Table 1 gives calculated values of density and volume per atom for 13 crystals that contain copper. The calculations used PBE and were run in VASP 6.6.1.

```
crystal              density (g/cm³)  volume per atom (Å³)
CuI (I-4m2)                     5.63                 28.07
RbCuS2 (P4/mmm)                 3.28                 26.94
Cu2PbS4 (P-42m)                 4.93                 22.26
PrCuAs2 (P-3m1)                 6.78                 21.69
ZrCu (rock salt)                6.62                 19.40
Al4Cu (Cmmm)                    3.26                 17.49
Cu4Re3 (Pm-3m)                 11.61                 16.61
Cu2Au (cubic Laves)            12.86                 13.95
ZnCu (P6_3/mmc)                 7.78                 13.76
Cu3Mo2 (Cmme)                   9.29                 13.67
ZnCu (Cmmm)                     8.19                 13.07
Ni3Cu2 (P-3m1)                  8.93                 11.28
Mn3Cu (Cu3Au type)              8.63                 10.99
```

CuI shows the largest volume per atom in the table, with 28.07 Å³. Mn3Cu lies at the other end, with 10.99 Å³. The data show a tendency for the density and the volume per atom to move in opposite directions. A crystal with a higher density mostly has a smaller volume per atom. Cu4Re3 runs against this tendency when compared with ZnCu (Cmmm). Its density is higher, with 11.61 g/cm³ as opposed to 8.19 g/cm³. Its volume per atom, however, is larger, with 16.61 Å³ as opposed to 13.07 Å³. Cu4Re3 is denser than ZnCu (Cmmm) despite its larger volume per atom. The explanation lies entirely in atomic mass. The mean is 116 u for Cu4Re3 and 64 u for ZnCu (Cmmm). Cu2Au likewise breaks the pattern relative to Mn3Cu. It has the higher density of the two, 12.86 g/cm³ compared with 8.63 g/cm³. Its volume per atom is nonetheless larger, 13.95 Å³ compared with 10.99 Å³. Density equals mean atomic mass divided by volume per atom. For Cu2Au the mean atomic mass is 108 u, compared with 57 u for Mn3Cu. This heavier mass outweighs the larger volume per atom of Cu2Au. Cu2Au is therefore the denser crystal. The density is almost identical for RbCuS2 (3.28 g/cm³) and Al4Cu (3.26 g/cm³). The volume per atom, by contrast, is 26.94 Å³ for RbCuS2 and 17.49 Å³ for Al4Cu.